PET-OMAD-S calculations in UPET supplied the Debye temperature, formation energy, shear modulus and lattice parameter a of the 13 crystals of space group I-4 that contain selenium in the following table.

| crystal | elastic Debye temperature (K) | formation energy (eV/atom) | shear modulus (GPa) | a (Å) |
|---|---|---|---|---|
| CaGa2Se4 | 194 | -0.941 | 13.73 | 6.59 |
| In2CuAgSe4 | 187 | -0.380 | 15.63 | 5.89 |
| HfSnSe4 | 121 | -0.568 | 7.24 | 5.88 |
| In2HgSe4 | 176 | -0.437 | 16.51 | 5.86 |
| InTlCu2Se4 | 197 | -0.303 | 18.87 | 5.80 |
| ZnHgSnSe4 | 180 | -0.376 | 16.35 | 5.79 |
| Ga2CdSe4 | 218 | -0.588 | 19.90 | 5.73 |
| Ga2HgSe4 | 200 | -0.489 | 19.40 | 5.72 |
| ZnIn2Se4 | 201 | -0.562 | 17.89 | 5.68 |
| ZrZnCu2Se4 | 196 | -0.593 | 14.97 | 5.63 |
| MgCu2GeSe4 | 253 | -0.460 | 22.83 | 5.62 |
| GaCuSiSe4 | 270 | -0.441 | 26.85 | 5.55 |
| ZnAlGaSe4 | 267 | -0.704 | 25.98 | 5.51 |

Sorting the table by shear modulus shows the Debye temperature increasing for the most part. In2HgSe4 and CaGa2Se4 do not fit the pattern. With 16.51 GPa, In2HgSe4 has a higher shear modulus than CaGa2Se4 with 13.73 GPa, yet the Debye temperature of In2HgSe4 (176 K) is lower than that of CaGa2Se4 (194 K). Another exception is found for ZnHgSnSe4 and ZrZnCu2Se4. The shear modulus of ZnHgSnSe4 (16.35 GPa) is higher than that of ZrZnCu2Se4 (14.97 GPa), whereas the Debye temperature of ZnHgSnSe4, at 180 K, is lower than the 196 K obtained for ZrZnCu2Se4.